## Calculated density of states near the Fermi level and substitution energy for a set of point defects in crystals that contain platinum

Listed below are 18 point defects in crystals that contain platinum together with their density of states near the Fermi level and substitution energy. These quantities were computed with r2SCAN, and the calculations were run in VASP.

```
crystal,crystal structure,defect,DOS within 0.4 eV of the Fermi level (states/eV per atom),substitution energy (eV)
AlCuPt2,P4/mmm,"Ge-doped, cell of 32 atoms",0.201,1.8
Pt2Ge,P-62m,"Ni-doped, cell of 27 atoms",0.227,0.3
Al3NiPt,P3m1,"Ir-doped, cell of 30 atoms",0.232,0.4
CoNiPt2Si4,Pm,"Cu-doped, cell of 32 atoms",0.252,1.4
PdPtGe,Pm,"In-doped, cell of 27 atoms",0.253,0.1
Pt2Si,I4/mmm,"Mn-doped, cell of 24 atoms",0.267,1.3
Al2CuPt,P4mm,"Ni-doped, cell of 32 atoms",0.307,0.7
PdPtTe2Se2,Pm,"P-doped, cell of 24 atoms",0.310,0.5
GaPt5P,P4/mmm,"Ag-doped, cell of 28 atoms",0.324,1.7
PtSn2,fluorite,"Pb-doped, cell of 24 atoms",0.331,0.3
Al2PtRu,Heusler,"Au-doped, cell of 32 atoms",0.359,2.3
BaPtP,P2_13,"Rb-doped, cell of 24 atoms",0.366,1.6
NiPt4Mo2Si5,Pm,"Ge-doped, cell of 24 atoms",0.432,0.5
CaPt2,cubic Laves,"In-doped, cell of 24 atoms",0.508,0.5
AlPt3,P4/mbm,"Ga-doped, cell of 32 atoms",0.513,1.0
VPt3,Cu3Au type,"Ag-doped, cell of 32 atoms",0.840,1.1
PtMo3,Pm-3n,"Cu-doped, cell of 32 atoms",0.918,0.9
Nb3Pt,Pm-3n,"Hf-doped, cell of 32 atoms",1.007,-0.4
```

The density of states near the Fermi level ranges from 0.201 states/eV per atom for Ge-doped AlCuPt2 to 1.007 states/eV per atom for Hf-doped Nb3Pt. No evident connection between the density of states near the Fermi level and the substitution energy can be discerned in these data.

All defects considered are neutral, with energies given relative to the pure elements as the source and sink of atoms.